This table collects calculated density and lattice parameter a for 12 crystals of space group Pmm2 that contain nitrogen. The method throughout is MACE-MPA-0, and the program is MACE. The mean atomic mass is not a result of the calculations. It follows directly from the chemical formula.

| crystal | density (g/cm³) | a (Å) | mean atomic mass (u) |
|---|---|---|---|
| RuWCN | 13.141 | 2.8527 | 77.7 |
| TaWN2 | 15.805 | 2.8771 | 98.2 |
| Ti2BrN | 5.473 | 2.9844 | 47.4 |
| HfTi3V2N6 | 7.248 | 3.0299 | 42.3 |
| HfTi2Ta3N6 | 11.800 | 3.0953 | 75.1 |
| YSc3Al2N6 | 4.511 | 3.1294 | 30.1 |
| Hf2Ti2CN3 | 9.723 | 3.1431 | 63.3 |
| Zr2HfTa3N6 | 11.904 | 3.1705 | 82.3 |
| ZrHf2CrN4 | 10.353 | 3.1777 | 69.5 |
| ZrHf2MoN4 | 10.761 | 3.2031 | 75.0 |
| ScInN2 | 6.385 | 3.2675 | 46.9 |
| Ga2In2AsN3 | 6.195 | 3.5584 | 60.8 |

The density ranges from 4.511 g/cm³ for YSc3Al2N6 to 15.805 g/cm³ for TaWN2. The mean atomic mass and the density tend to go together here. Where the mean atomic mass is higher, the density is mostly higher as well. One exception is Ti2BrN. Its mean atomic mass is higher than that of HfTi3V2N6 (47.4 u against 42.3 u), yet its density is lower (5.473 g/cm³ against 7.248 g/cm³). Ti2BrN is less dense than HfTi3V2N6 even though its atoms are heavier. The reason is that they take up more room, 14.39 Å³ per atom against 9.70 Å³, and density is the mean atomic mass divided by the volume per atom. Averaged over the 3 crystals that contain tantalum, the density is 13.170 g/cm³, compared with 8.199 g/cm³ for the rest.